The values in the table are computed ones: the mean nearest-neighbour distance and density of 16 crystals that contain aluminium, from PBEsol runs in VASP 6.6.1.

| crystal | structure | mean nearest-neighbour distance (Å) | density (g/cm³) |
|---|---|---|---|
| TiAl2N3 | Cmcm | 1.926 | 3.890 |
| Al6Cu2Ru | I4/mmm | 2.492 | 4.480 |
| Al2GaSb2N | P3m1 | 2.299 | 4.641 |
| ScAl8Co4 | I4/mmm | 2.506 | 4.685 |
| BaAl2Ga2 | Imm2 | 2.794 | 4.927 |
| YAl2In2N5 | I-4m2 | 2.030 | 5.356 |
| AlGaIn3Sb5 | R3m | 2.724 | 5.391 |
| Sc2AlSb3 | P-6m2 | 2.890 | 5.444 |
| InAlN2 | Pmc2_1 | 1.958 | 5.527 |
| Ta3NbAl4O16 | Immm | 1.941 | 6.689 |
| AlFe3AuB7 | Pm | 1.927 | 7.064 |
| Al3Pt | R-3m | 2.636 | 7.353 |
| AlCuAg | P3m1 | 2.600 | 7.549 |
| AlTlCu | Fmmm | 2.671 | 8.565 |
| AlCu6Pb | Pmm2 | 2.542 | 9.466 |
| AlNi2Cu4Pt | R-3m | 2.458 | 10.373 |

Taken side by side, the density and the mean nearest-neighbour distance of these crystals scatter without a clear pattern.